Using the unnamed code with PBE, the band gap and electron affinity were calculated for 12 films with (110) faces that contain sulfur, and the table below gives the values.

| crystal | crystal structure | film | band gap (eV) | electron affinity (eV) |
|---|---|---|---|---|
| BaS(110) | rock salt | 9.1 Å | 2.238 | 1.69 |
| Li2S(110) | antifluorite | 4.0 Å | 3.437 | 1.80 |
| Pb2SeS(110) | P4mm | 12.3 Å | 1.207 | 3.31 |
| ZnS(110) | zinc blende | 11.6 Å | 2.297 | 3.78 |
| Pb6Te2SeS3(110) | P2/m | 3.8 Å | 0.402 | 3.80 |
| BeS(110) | zinc blende | 8.6 Å | 2.713 | 3.82 |
| MgZnCd2S2O2(110) | Amm2 | 8.7 Å | 1.271 | 4.35 |
| AgGaS2(110) | I-42d | 10.2 Å | 1.572 | 4.38 |
| SnSeS(110) | Imma | 5.4 Å | 0.909 | 4.80 |
| Cd2SeS(110) | – | 8 Å, S at the surface | 0.368 | 4.90 |
| TiS2(110) | Pca2_1 | 12.7 Å | 0.569 | 4.92 |
| HfPtSe2S2(110) | Imm2 | 15.8 Å | 0.280 | 5.32 |

Of all the entries, Li2S(110) reaches the largest band gap and HfPtSe2S2(110) the smallest band gap, at 3.437 eV and 0.280 eV respectively. A tendency can be seen for the band gap to be smaller in crystals whose electron affinity is larger. For BeS(110) and Pb2SeS(110) the tendency does not hold. With 3.82 eV, the electron affinity of BeS(110) is larger than the 3.31 eV of Pb2SeS(110), yet its band gap, 2.713 eV, is larger than 1.207 eV. In the comparison of AgGaS2(110) with Pb6Te2SeS3(110), the tendency is broken once more. Here AgGaS2(110) has the larger electron affinity of the two, at 4.38 eV against 3.80 eV, whereas its band gap of 1.572 eV is larger than the 0.402 eV of Pb6Te2SeS3(110). A mean band gap of 0.633 eV is found for the 5 crystals that contain selenium, compared with 2.014 eV for the others. ZnS(110) and Pb6Te2SeS3(110) have nearly the same electron affinity, 3.78 eV and 3.80 eV, but clearly different band gap, 2.297 eV and 0.402 eV.